Computed volume per atom and basal-plane Drude plasma energy of crystals with the hcp structure

Calculations with AM05 in VASP supply the volume per atom and basal-plane Drude plasma energy of 10 crystals with the hcp structure, and the table collects the results.

\begin{tabular}{lrr}
\hline
crystal & volume per atom (Å³) & basal-plane Drude plasma energy (eV) \\
\hline
Be & 7.89 & 6.221 \\
Ru & 13.23 & 8.581 \\
Os & 13.79 & 8.091 \\
Tc & 13.89 & 7.751 \\
Ti & 16.74 & 3.875 \\
Hf & 21.56 & 4.161 \\
Zr & 22.51 & 3.925 \\
Mg & 22.57 & 7.450 \\
Y & 31.62 & 3.441 \\
Sr & 53.84 & 2.188 \\
\hline
\end{tabular}

If we order the crystals by volume per atom, we see that those with a larger volume per atom mostly have a lower basal-plane Drude plasma energy, though not in every case. Mg and Ti run against this tendency. Mg has the larger volume per atom (22.57 Å³ against 16.74 Å³), while its basal-plane Drude plasma energy of 7.450 eV is higher than the 3.875 eV of Ti. Zr and Mg have nearly the same volume per atom, 22.51 Å³ and 22.57 Å³, yet their basal-plane Drude plasma energy differs clearly, at 3.925 eV and 7.450 eV respectively. Of all the crystals in the table, Sr has the largest volume per atom, at 53.84 Å³, whereas Be has the smallest volume per atom, at 7.89 Å³.